# Computed formation energy and volume per atom of selected crystals that contain molybdenum

The table below lists the formation energy and volume per atom of 17 crystals that contain molybdenum, calculated with SevenNet-0+D3(BJ) in SevenNet 0.13.0.

\begin{tabular}{lrrr}
\hline
crystal & structure & formation energy (eV/atom) & volume per atom (Å³) \\
\hline
MoS2 & P6\_3/mmc & -1.042 & 17.015 \\
WMoS4 & P-6m2 & -1.029 & 17.169 \\
WMo3Se2S6 & Imm2 & -0.948 & 17.862 \\
W2Mo2Se3S5 & Cm & -0.897 & 18.159 \\
WMoSe2S2 & P-6m2 & -0.838 & 18.622 \\
W2MoSe3S3 & Cm & -0.846 & 18.666 \\
WMoSe2S2 & P3m1 & -0.852 & 18.755 \\
Mo2TeS3 & Imm2 & -0.842 & 19.462 \\
Mo2Se3S & C2/m & -0.815 & 19.492 \\
WMoSe4 & Amm2 & -0.697 & 20.064 \\
WMoSe4 & Pm & -0.696 & 20.084 \\
WMoSe4 & P-6m2 & -0.698 & 20.116 \\
W2Mo2TeSe7 & P3m1 & -0.633 & 20.711 \\
Mo2TeSe3 & P-6m2 & -0.620 & 21.248 \\
WMoTe2Se2 & P-6m2 & -0.426 & 22.148 \\
MoTeSe & P-6m2 & -0.517 & 22.156 \\
MoTeSe & R3m & -0.510 & 22.383 \\
\hline
\end{tabular}

On the whole, the volume per atom is larger where the formation energy is higher. Compare WMoSe2S2 (P-6m2) with WMoSe2S2 (P3m1): WMoSe2S2 (P-6m2) has the higher formation energy (-0.838 eV/atom against -0.852 eV/atom) but the smaller volume per atom (18.622 Å³ against 18.755 Å³). Of the crystals in the table, WMoTe2Se2 has the highest formation energy (-0.426 eV/atom) and MoS2 the lowest formation energy (-1.042 eV/atom).